### Calculated electron affinity, minimum direct gap and ionisation energy of sheets that contain selenium

The electron affinity, minimum direct gap and ionisation energy of 16 sheets that contain selenium are shown below. They were computed with CP2K 2026.2 at the rev-vdW-DF2 level.

\begin{tabular}{lrrrr}
\hline
crystal & form & electron affinity (eV) & minimum direct gap (eV) & ionisation energy (eV) \\
\hline
GeSn2Se6 & 2 layers & 5.825 & 0.456 & 6.1 \\
W2MoSe2S4 & single layer & 3.999 & 1.698 & 5.7 \\
Hf3TiSe8 & single layer & 5.384 & 0.189 & 5.6 \\
ZrSeS & 2 layers & 5.420 & 1.211 & 6.0 \\
Bi2TeSe2 & single layer & 5.245 & 1.175 & 6.2 \\
GaSe & single layer & 4.018 & 1.963 & 5.9 \\
MoSe2 & 2 layers & 3.948 & 1.428 & 5.1 \\
PbBi2Se4 & 2 layers & 5.389 & 0.500 & 5.9 \\
CdPSe3 & single layer & 4.575 & 1.577 & 5.9 \\
WMoSe4 & single layer & 3.874 & 1.482 & 5.4 \\
InGeSbSe4 & single layer & 5.091 & 0.662 & 5.7 \\
YGeSbSe4 & single layer & 4.819 & 1.383 & 6.1 \\
PtSn3Se8 & single layer & 5.008 & 0.897 & 5.9 \\
GeSe & 4 layers & 3.793 & 0.908 & 4.7 \\
NbReSe4 & single layer & 4.185 & 1.276 & 5.4 \\
InSe & turned 180°, Se over a hollow & 4.994 & 0.910 & 5.8 \\
\hline
\end{tabular}

Crystals with a larger electron affinity mostly have a smaller minimum direct gap. Compare CdPSe3 and GeSe. The electron affinity is 4.575 eV for CdPSe3 and 3.793 eV for GeSe. The minimum direct gap is 1.577 eV for CdPSe3 and 0.908 eV for GeSe. So CdPSe3 has the larger electron affinity but the larger minimum direct gap. The smallest minimum direct gap is found for Hf3TiSe8, with 0.189 eV. The largest is found for GaSe, with 1.963 eV.